### Point defects in crystals that contain germanium and their change in volume per atom and distance to the site's neighbours

This table collects change in volume per atom and distance to the site's neighbours for 17 point defects in crystals that contain germanium, each calculated with LDA in VASP 6.6.1.

```json
[
  {"crystal": "CdGeBi2", "crystal structure": "P-4m2", "defect": "25% Sn", "change in volume (%)": -2.85, "mean distance to neighbours (Å)": 2.9681},
  {"crystal": "Ge2SeS", "crystal structure": "R3m", "defect": "12.5% Cu", "change in volume (%)": -2.05, "mean distance to neighbours (Å)": 2.7456},
  {"crystal": "Si5Ge4Sn3", "crystal structure": "P3m1", "defect": "Sb-doped, cell of 36 atoms", "change in volume (%)": 1.35, "mean distance to neighbours (Å)": 2.6335},
  {"crystal": "Ge7C", "crystal structure": "Cm", "defect": "14.3% Al", "change in volume (%)": -0.67, "mean distance to neighbours (Å)": 2.5078},
  {"crystal": "SiGe7", "crystal structure": "P3m1", "defect": "Al-doped, cell of 32 atoms", "change in volume (%)": 0.13, "mean distance to neighbours (Å)": 2.4322},
  {"crystal": "SiGe2Sn", "crystal structure": "P-4m2", "defect": "Ga-doped, cell of 32 atoms", "change in volume (%)": -1.61, "mean distance to neighbours (Å)": 2.4229},
  {"crystal": "SiGe5", "crystal structure": "C2/m", "defect": "Ga-doped, cell of 24 atoms", "change in volume (%)": -0.11, "mean distance to neighbours (Å)": 2.4046},
  {"crystal": "Si3Ge5", "crystal structure": "P-43m", "defect": "16.7% Ga", "change in volume (%)": 0.61, "mean distance to neighbours (Å)": 2.3979},
  {"crystal": "Ge5Sn", "crystal structure": "P3m1", "defect": "Mn-doped, cell of 24 atoms", "change in volume (%)": -3.30, "mean distance to neighbours (Å)": 2.3555},
  {"crystal": "ZnGeP2", "crystal structure": "I-42d", "defect": "Ga-doped, cell of 32 atoms", "change in volume (%)": -0.11, "mean distance to neighbours (Å)": 2.3242},
  {"crystal": "Si3GeSnC3", "crystal structure": "P3m1", "defect": "Ga-doped, cell of 32 atoms", "change in volume (%)": -0.65, "mean distance to neighbours (Å)": 2.2923},
  {"crystal": "ZrGeO4", "crystal structure": "I-4m2", "defect": "Nb-doped, cell of 30 atoms", "change in volume (%)": -0.38, "mean distance to neighbours (Å)": 2.0015},
  {"crystal": "Si11Ge", "crystal structure": "P3m1", "defect": "N-doped, cell of 48 atoms", "change in volume (%)": -2.87, "mean distance to neighbours (Å)": 1.9992},
  {"crystal": "Zn2GeSnO6", "crystal structure": "R3", "defect": "12.5% Li", "change in volume (%)": -0.60, "mean distance to neighbours (Å)": 1.9551},
  {"crystal": "Si3GeO8", "crystal structure": "C2/m", "defect": "B-doped, cell of 36 atoms", "change in volume (%)": 0.78, "mean distance to neighbours (Å)": 1.9135},
  {"crystal": "Ge3Sn3N8", "crystal structure": "Pm", "defect": "Ga-doped, cell of 28 atoms", "change in volume (%)": -1.42, "mean distance to neighbours (Å)": 1.8865},
  {"crystal": "HfNbSiGeO8", "crystal structure": "I-4m2", "defect": "4.17% N", "change in volume (%)": -0.20, "mean distance to neighbours (Å)": 1.6700}
]
```

Across these crystals, knowing the distance to the site's neighbours says little about the change in volume per atom.